Entries: 7 crystals that contain silicon. Columns: density and Young's modulus, as calculated with LDA in GPAW.

```json
[
  {"crystal": "TiSi3Ge4", "structure": "P-43m", "density (g/cm³)": 4.02, "Young's modulus (GPa)": 57},
  {"crystal": "SiGe", "structure": "NiAs type", "density (g/cm³)": 4.81, "Young's modulus (GPa)": 82},
  {"crystal": "SiSn", "structure": "wurtzite", "density (g/cm³)": 4.65, "Young's modulus (GPa)": 100},
  {"crystal": "SiGe2", "structure": "Pmn2_1", "density (g/cm³)": 4.49, "Young's modulus (GPa)": 138},
  {"crystal": "RuSi", "structure": "CsCl type", "density (g/cm³)": 8.82, "Young's modulus (GPa)": 318},
  {"crystal": "Al3Ru4Si", "structure": "Im-3m", "density (g/cm³)": 8.43, "Young's modulus (GPa)": 328},
  {"crystal": "MoSi2", "structure": "P6_222", "density (g/cm³)": 6.46, "Young's modulus (GPa)": 392}
]
```

As a rule, though not without exceptions, a crystal with a higher Young's modulus also has a higher density. SiGe2 and SiGe run against this: SiGe2 has the higher Young's modulus (138 GPa against 82 GPa), yet its density is lower, 4.49 g/cm³ against 4.81 g/cm³.